The table lists the density of states near the Fermi level and distance to the site's neighbours of 15 point defects in crystals that contain tin, as calculated with r2SCAN in the unnamed plane-wave code.

```
crystal       crystal structure                      defect  DOS within 0.4 eV of the Fermi level (states/eV per atom)  mean distance to neighbours (Å)
Ge7Sn                       R3m  Ga-doped, cell of 32 atoms                                                       0.09                             2.45
Ge5Sn3                       Pm                    8.33% Ga                                                       0.10                             2.49
Si3Ge4Sn2C                 Imm2                    12.5% Bi                                                       0.11                             2.64
PtSn3P2                      P1                    8.33% Ge                                                       0.18                             2.59
Cu5AuSn2                   Amm2                    12.5% Pb                                                       0.26                             2.89
Sr4Sn2BiSbP4               I4mm  Ba-doped, cell of 24 atoms                                                       0.27                             3.25
Au5Sn                       R32  Ca-doped, cell of 24 atoms                                                       0.27                             3.01
SnP                   rock salt  Bi-doped, cell of 32 atoms                                                       0.31                             2.84
Ag5HgSn2                     Pm                      10% Pb                                                       0.32                             3.23
Ag4SnBi                   F-43m  Sb-doped, cell of 24 atoms                                                       0.33                             3.31
CuAuSn2                    P312                    11.1% Ag                                                       0.34                             2.87
AuSnSb                    P2_13  Se-doped, cell of 24 atoms                                                       0.35                             2.76
Y3SnC                     Pm-3m  Cd-doped, cell of 40 atoms                                                       0.37                             3.45
NiAuSn6Bi2                   C2                    5.56% In                                                       0.42                             3.06
Nb4Sn3                   I4/mmm  Al-doped, cell of 35 atoms                                                       0.53                             3.14
```

The highest density of states near the Fermi level in the table is found for Al-doped Nb4Sn3 (0.53 states/eV per atom), the lowest for Ga-doped Ge7Sn (0.09 states/eV per atom). Crystals with a higher density of states near the Fermi level tend to have a larger distance to the site's neighbours as well. An exception is Se-doped AuSnSb: its density of states near the Fermi level is higher than that of Ba-doped Sr4Sn2BiSbP4 (0.35 states/eV per atom against 0.27 states/eV per atom), yet its distance to the site's neighbours is smaller (2.76 Å against 3.25 Å). Averaged over the 3 crystals that contain germanium, the density of states near the Fermi level is 0.10 states/eV per atom. Over the other crystals it is 0.33 states/eV per atom.